### Computed minimum direct gaps of selected crystals of space group P2

For 12 crystals of space group P2, the minimum direct gaps were calculated with r2SCAN, using VASP 6.6.1, and are summarised in the table. The crystal structures had been relaxed beforehand with PBEsol. The mean atomic mass is not a result of the calculations but follows from the formula.

```
crystal    minimum direct gap (eV)  mean atomic mass (u)
AuW2SbO8                     1.628                 67.87
HfTi2SnO8                    3.600                 43.41
InCuW2O8                     0.773                 56.17
LuYTa2O8                     4.878                 62.81
HfSiO4                       5.238                 45.10
SnCO4                        2.294                 32.45
ZrHfSiO6                     5.352                 43.75
ScCuW2O8                     1.056                 50.35
YScTa2O8                     4.717                 51.98
AlCuW2O8                     0.865                 48.85
ZrHfTi2O8                    3.296                 41.12
CdHgW2O8                     2.837                 67.39
```

Of the crystals listed, ZrHfSiO6 has the largest minimum direct gap, at 5.352 eV, and InCuW2O8 the smallest, at 0.773 eV. The mean atomic mass and the minimum direct gap do not appear to be related in any clear way here. Calculations of this kind do not show whether all of these crystals can be made, and some of them exist only on paper.